For 13 crystals of two elements, degree of spin polarisation near the Fermi level, density of states near the Fermi level, maximum atomic spin moment and Fermi velocity were calculated with r2SCAN in VASP and are given in the table. The structures used here came from an earlier relaxation with PBEsol.

```
crystal	structure	degree of spin polarisation (%)	DOS within 0.2 eV of the Fermi level (states/eV per atom)	max. spin moment of an atom (μB)	mean Fermi velocity (×10⁵ m/s)
VMn	WC type	8.4	1.23	2.734	3.22
Ni3Cu	P-6m2	71.3	1.08	0.744	2.69
CoNi3	R-3m	73.8	1.05	1.895	3.47
Co2Pd	Immm	75.7	1.00	1.977	3.20
CoO	P4_2/mmc	76.0	0.95	0.332	1.76
CoIr3	Pmmm	9.6	0.91	1.789	4.44
FeNi	P4/nmm	65.6	0.79	2.787	3.64
Co2Cu	P-3m1	50.4	0.53	1.796	4.99
FeB	Cmcm	46.3	0.52	1.867	3.80
MnN	NiAs type	44.2	0.52	2.631	3.60
MnO	P4_2/mmc	29.1	0.45	3.478	3.36
Fe2Co	Fmmm	40.8	0.43	2.680	5.34
MnCu3	Pmmm	32.1	0.41	3.846	6.25
```

A tendency showed between Fermi velocity and density of states near the Fermi level: as one rose, the other mostly fell. Against this tendency, CoIr3 had a higher Fermi velocity than MnO (4.44 ×10⁵ m/s and 3.36 ×10⁵ m/s) but a higher density of states near the Fermi level (0.91 states/eV per atom and 0.45 states/eV per atom).